Crystals that contain calcium: volume per atom and density

The table lists the volume per atom and density of 15 crystals that contain calcium, calculated with MACE-MPA-0+D3(BJ) in MACE 0.3.16. The mean atomic mass does not come from the calculations. It follows from the formula.

| crystal | volume per atom (Å³) | density (g/cm³) | mean atomic mass (u) |
|---|---|---|---|
| Ca2TiSiO6 (Fm-3m) | 10.21 | 4.10 | 25 |
| SrCaTiSnO6 (Pmmm) | 12.56 | 5.16 | 39 |
| SrCaZr2O6 (P4/mmm) | 14.36 | 4.70 | 41 |
| CsCaF3 (cubic perovskite) | 18.96 | 4.03 | 46 |
| Ca5As3H (P6_3/mcm) | 22.35 | 3.52 | 47 |
| CaMgCd2Cl8 (P2/m) | 24.33 | 3.26 | 48 |
| CaSe (rock salt) | 25.56 | 3.87 | 60 |
| CaAgP (P-62m) | 19.28 | 5.14 | 60 |
| CaBr2 (Pnnm) | 31.81 | 3.48 | 67 |
| CaZrI2O2 (P4mm) | 22.09 | 5.22 | 70 |
| BaCa2SbN (P4/mmm) | 25.80 | 4.55 | 71 |
| Ca2TeSe (R-3m) | 28.18 | 4.22 | 72 |
| CaTe (rock salt) | 31.11 | 4.48 | 84 |
| CaAsTe3 (R-3) | 31.08 | 5.32 | 100 |
| Ba5CaSb2N2 (I4/mmm) | 30.76 | 5.39 | 100 |

Crystals with a larger volume per atom mostly have a higher mean atomic mass as well. Compare CaBr2 with Ca2TeSe: CaBr2 has the larger volume per atom (31.81 Å³ versus 28.18 Å³) but the lower mean atomic mass (67 u versus 72 u). The volume per atom peaks at 31.81 Å³ for CaBr2 and bottoms out at 10.21 Å³ for Ca2TiSiO6. The mean volume per atom is 14.80 Å³ for the 4 crystals that contain oxygen and 26.29 Å³ for all others.